This entry covers 6 crystals of space group Pmmm that contain iridium. Their bulk modulus, maximum zone-centre phonon frequency without LO shift and transverse speed of sound were calculated with PBEsol, using VASP 6.6.1.

| crystal | bulk modulus (GPa) | max. phonon at Γ, no LO shift (cm⁻¹) | transverse speed of sound (km/s) |
|---|---|---|---|
| CoIrRuW | 344.84 | 220.04 | 3.49 |
| NbCoIrRu | 301.08 | 214.32 | 3.43 |
| TaCoIrRu | 310.97 | 215.07 | 3.16 |
| AlNiCuIr | 218.79 | 375.85 | 2.69 |
| Co2AgIr | 181.94 | 230.11 | 2.68 |
| AlCuIr | 158.93 | 411.23 | 2.52 |

The transverse speed of sound ranges from 2.52 km/s for AlCuIr to 3.49 km/s for CoIrRuW. Where the transverse speed of sound is higher, the bulk modulus is mostly higher too. Compare NbCoIrRu with TaCoIrRu. The transverse speed of sound of NbCoIrRu is higher, at 3.43 km/s versus 3.16 km/s. Its bulk modulus, at 301.08 GPa versus 310.97 GPa, is lower all the same. The mean transverse speed of sound is 3.36 km/s for the 3 crystals that contain ruthenium. It is 2.63 km/s for the remaining ones.